### Computed Young's modulus, effective hole mass, mean nearest-neighbour distance and band gap of selected crystals of space group P-3m1

This table reports calculated Young's modulus, effective hole mass, mean nearest-neighbour distance and band gap for 10 crystals of space group P-3m1. The calculations used PBE in CP2K 2026.2.

```
crystal     Young's modulus (GPa)  hole mass (mₑ)  mean nearest-neighbour distance (Å)  band gap (eV)
AlGaCu2Se4                     43           0.559                                 2.37          0.373
Sc2AlN3                       353           0.431                                 2.17          0.395
LuGa2InO6                     193           2.225                                 2.02          1.498
KTlCl2                         20           1.347                                 3.22          3.667
LiSbS2                         56           0.688                                 2.75          1.003
Ca2PbBr6                       22           0.930                                 3.10          3.087
ScGa2InO6                     200           2.180                                 2.01          1.828
KTlI2                          14           1.248                                 3.59          2.959
KTlBr2                         17           1.202                                 3.37          3.195
Ca2PbCl6                       31           1.298                                 2.92          3.960
```

Crystals with a larger mean nearest-neighbour distance tend to have a lower Young's modulus. The tendency does not hold for Sc2AlN3 relative to LuGa2InO6: with 2.17 Å against 2.02 Å, Sc2AlN3 has the larger mean nearest-neighbour distance, but its Young's modulus of 353 GPa is higher than that of LuGa2InO6, 193 GPa. The Young's modulus decreases monotonically along KTlCl2 20 GPa, KTlBr2 17 GPa, KTlI2 14 GPa, a series in which a single element is replaced by the next one down its group. The Young's modulus of Sc2AlN3, 353 GPa, is the highest Young's modulus in the set. At the other end lies KTlI2, with 14 GPa.